Each row of the table is one of 16 films that contain arsenic. The columns give ionisation energy, band gap and electron affinity, calculated with LDA and the program VASP. All crystal structures had been optimized with PBEsol before the calculations.

```
crystal          crystal structure    film  ionisation energy (eV)  band gap (eV)  electron affinity (eV)
Al3As2P(100)                 I-4m2   6.0 Å                   5.598          0.253                   5.345
Al6As5P(010)                    Cm   6.0 Å                   5.619          0.301                   5.318
AsP(11-20)                     R3m   9.1 Å                   5.157          0.149                   5.008
LiAsSe2(110)                  C2/m  16.2 Å                   5.239          0.250                   4.990
Al3AsP2(11-20)                P3m1   9.8 Å                   5.725          0.820                   4.905
Al4SbAs2P(010)                  Cm  10.2 Å                   5.406          0.612                   4.793
GaInAsN(11-20)                P3m1   7.5 Å                   5.301          0.535                   4.766
CdGeAs2(110)                 I-42d   8.4 Å                   5.163          0.511                   4.652
AlBSbAs(11-20)                P3m1   7.5 Å                   4.711          0.197                   4.514
GaAlAs2(11-20)                P3m1  16.0 Å                   5.296          1.016                   4.280
Al2In3As5(100)                Imm2   8.4 Å                   5.322          1.094                   4.229
GaIn2As3(100)                I-4m2   4.2 Å                   5.241          1.047                   4.194
GaInSbAs(11-20)                R3m   8.6 Å                   4.916          0.780                   4.136
Mg2AsI(11-20)                 P3m1   8.2 Å                   5.097          1.127                   3.970
Al4GaAs5(100)                 Imm2   4.0 Å                   5.738          1.786                   3.953
Ga3AsP2(100)                 I-4m2   3.9 Å                   5.475          1.623                   3.852
```

- Of all the crystals, Al4GaAs5(100) has the largest band gap, with 1.786 eV. At the other end stands AsP(11-20), with 0.149 eV.
- Compare any two crystals in the table. In most cases, the one with the larger band gap has the smaller electron affinity.
- An exception to the trend: Al3AsP2(11-20) has a larger band gap than AlBSbAs(11-20) (0.820 eV against 0.197 eV), but a larger electron affinity (4.905 eV against 4.514 eV).
- Likewise, Al3As2P(100) does not follow the tendency when set beside AsP(11-20). Its band gap of 0.253 eV is larger than the 0.149 eV of AsP(11-20). Its electron affinity of 5.345 eV is nevertheless larger than the 5.008 eV of AsP(11-20).
- Consider only the 6 crystals that contain gallium. Their mean band gap comes to 1.131 eV. The remaining crystals give a mean of 0.531 eV.